Here 10 crystals of space group Cm that contain arsenic are set out with their Young's modulus, maximum zone-centre phonon frequency without LO shift and minimum optical phonon frequency. None of these figures is measured: each was computed with PET-OMAD-S in UPET.

```
crystal	Young's modulus (GPa)	max. phonon at Γ, no LO shift (cm⁻¹)	min. optical phonon at Γ (cm⁻¹)
TaNb3Sb2As2	181.72	274	89.11
Sb2As2Te5Se	47.70	179	32.10
Al4AsP3	104.05	428	82.79
Al3SbAs2	83.69	360	47.28
AlIn4As5	66.98	329	45.74
Al7As3P4	100.82	423	74.05
Ga8Sb3As5	83.28	256	46.11
Ga3InSbAs3	76.46	253	44.00
Al3Ga2Sb3As2	76.64	334	49.82
Nb3AsP2	225.29	393	111.38
```

The maximum zone-centre phonon frequency without LO shift and the minimum optical phonon frequency broadly rise together: the crystals with a higher maximum zone-centre phonon frequency without LO shift are, for the most part, those with a higher minimum optical phonon frequency. Compare Al3SbAs2 with TaNb3Sb2As2. The maximum zone-centre phonon frequency without LO shift of Al3SbAs2 is higher (360 cm⁻¹ against 274 cm⁻¹), while its minimum optical phonon frequency is lower (47.28 cm⁻¹ against 89.11 cm⁻¹). Taking the 3 crystals that contain phosphorus on their own, we find a mean maximum zone-centre phonon frequency without LO shift of 415 cm⁻¹. For the remainder the mean is 284 cm⁻¹. The highest maximum zone-centre phonon frequency without LO shift in the table belongs to Al4AsP3, at 428 cm⁻¹, and the lowest to Sb2As2Te5Se, at 179 cm⁻¹.